## Computed mean nearest-neighbour distance and formation energy of crystals of two elements

Here are 14 crystals of two elements with their mean nearest-neighbour distance and formation energy, calculated with PBE using GPAW 26.7.0. Unlike the other columns, the mean atomic mass is simply worked out from the formula.

| crystal | mean nearest-neighbour distance (Å) | mean atomic mass (u) | formation energy (eV/atom) |
|---|---|---|---|
| GeO2 (P4_2/mnm) | 1.90 | 35 | −1.599 |
| Na2S (Pnma) | 2.79 | 26 | −1.048 |
| TiGe (NiAs type) | 2.63 | 60 | −0.417 |
| WP2 (C2/m) | 2.40 | 82 | −0.392 |
| SrCd (CsCl type) | 3.52 | 100 | −0.331 |
| Li9Al4 (P-1) | 2.70 | 13 | −0.161 |
| NbC (zinc blende) | 2.09 | 52 | −0.057 |
| Sb3S4 (P6_3/m) | 2.68 | 71 | −0.051 |
| Be12Fe (I4/mmm) | 2.13 | 13 | −0.042 |
| Ta3Sn (Pm-3n) | 2.74 | 165 | −0.040 |
| Ni2Cu5 (C2/m) | 2.52 | 62 | 0.014 |
| MgAl (Imma) | 2.99 | 26 | 0.015 |
| W3Mo (P4_2/mmc) | 2.61 | 162 | 0.084 |
| Cu2Pt3 (P-3m1) | 2.52 | 142 | 0.142 |

I can't see any clear relation between the mean atomic mass and the mean nearest-neighbour distance in this table.